For 12 crystals of space group P3m1, we calculated the mean nearest-neighbour distance and formation energy with r2SCAN+rVV10, using the unnamed plane-wave code. The results are collected in the table. Keep in mind that the mean atomic mass is given by the formula. It is not an output of the calculations.

| crystal | mean atomic mass (u) | mean nearest-neighbour distance (Å) | formation energy (eV/atom) |
|---|---|---|---|
| HfZnN2 | 67.97 | 2.0223 | -1.23 |
| ScInGeS | 66.12 | 2.5835 | -0.85 |
| ScInSiS | 54.98 | 2.5614 | -0.76 |
| Ta2WTe2Se2S2 | 113.67 | 2.5910 | -0.65 |
| ScInCS | 50.96 | 2.2149 | -0.53 |
| GaIn3Te2Se2 | 103.42 | 2.6825 | -0.49 |
| ZnSiP2 | 38.85 | 2.2457 | -0.24 |
| RuW3CN3 | 88.33 | 2.1035 | -0.06 |
| Re4Te3Se3S2 | 119.06 | 2.5162 | -0.05 |
| BiPTe2 | 123.79 | 2.8865 | 0.04 |
| GeSnCO | 54.84 | 2.0962 | 0.12 |
| SnC | 65.36 | 2.1791 | 0.67 |

The formation energy does not follow the mean nearest-neighbour distance in any clear way here. Of all crystals in the table, SnC has the highest formation energy (0.67 eV/atom), and HfZnN2 has the lowest formation energy (-1.23 eV/atom). The 4 crystals that contain carbon have a mean formation energy of 0.05 eV/atom, the others one of -0.53 eV/atom. Look at the series ScInCS -0.53 eV/atom, ScInSiS -0.76 eV/atom, ScInGeS -0.85 eV/atom. One element goes down its group from left to right, and the formation energy decreases every time.